## Maximum zone-centre phonon frequency without LO shift and elastic constant C13: calculated values for crystals of four elements

The 8 crystals of four elements in this table are compared by maximum zone-centre phonon frequency without LO shift and elastic constant C13. The calculations used r2SCAN+D3(BJ) and were run in the unnamed plane-wave code.

| crystal | max. phonon at Γ, no LO shift (cm⁻¹) | C13 (GPa) |
|---|---|---|
| SrCaSbI (P4/mmm) | 172.34 | 8.40 |
| ScSbTeSe2 (R3m) | 259.37 | 18.39 |
| ScGaAu2Se4 (P-3m1) | 321.23 | 47.53 |
| WMoTe2Se2 (P-6m2) | 342.07 | 11.60 |
| ScGaAu2S4 (P-3m1) | 442.39 | 58.54 |
| ScGaIn2O6 (R3) | 645.24 | 126.17 |
| ScInCu2O4 (P-3m1) | 746.40 | 111.31 |
| GaInCu2O4 (P-3m1) | 748.88 | 114.24 |

GaInCu2O4 has the highest maximum zone-centre phonon frequency without LO shift in the table (748.88 cm⁻¹). The lowest maximum zone-centre phonon frequency without LO shift is found for SrCaSbI (172.34 cm⁻¹). As a rule, a higher maximum zone-centre phonon frequency without LO shift goes with a higher elastic constant C13, though not in every case. The tendency does not hold for WMoTe2Se2 and ScSbTeSe2. The maximum zone-centre phonon frequency without LO shift of WMoTe2Se2, 342.07 cm⁻¹, is higher than that of ScSbTeSe2, 259.37 cm⁻¹, but its elastic constant C13, 11.60 GPa, is lower than the 18.39 GPa of ScSbTeSe2. Averaged over the 3 crystals that contain indium, the maximum zone-centre phonon frequency without LO shift is 713.51 cm⁻¹, compared with 307.48 cm⁻¹ for the rest.